### Density and band gap computed for a set of crystals of space group Cm

We report the density and band gap of 11 crystals of space group Cm. All values were computed with r2SCAN in the unnamed code.

| crystal | density (g/cm³) | band gap (eV) |
|---|---|---|
| Al2CoPd6 | 9.690 | 0.0 |
| HfTi2Nb3C5N | 7.879 | 0.0 |
| La5ScO9 | 6.130 | 4.2 |
| Si2Ge2PbC | 5.807 | 0.0 |
| YGa3N4 | 5.657 | 1.7 |
| TaV2MoO8 | 5.538 | 0.2 |
| SiSnC2 | 5.502 | 2.6 |
| Si5GePb2 | 5.278 | 0.0 |
| GaSb4As5 | 4.762 | 0.9 |
| SrCaLiPt | 4.529 | 0.0 |
| Ti3NbSi8 | 4.450 | 0.0 |

At 9.690 g/cm³, Al2CoPd6 shows the highest density of the set. Ti3NbSi8 shows the lowest, with 4.450 g/cm³. The table gives no clear link between the band gap and the density.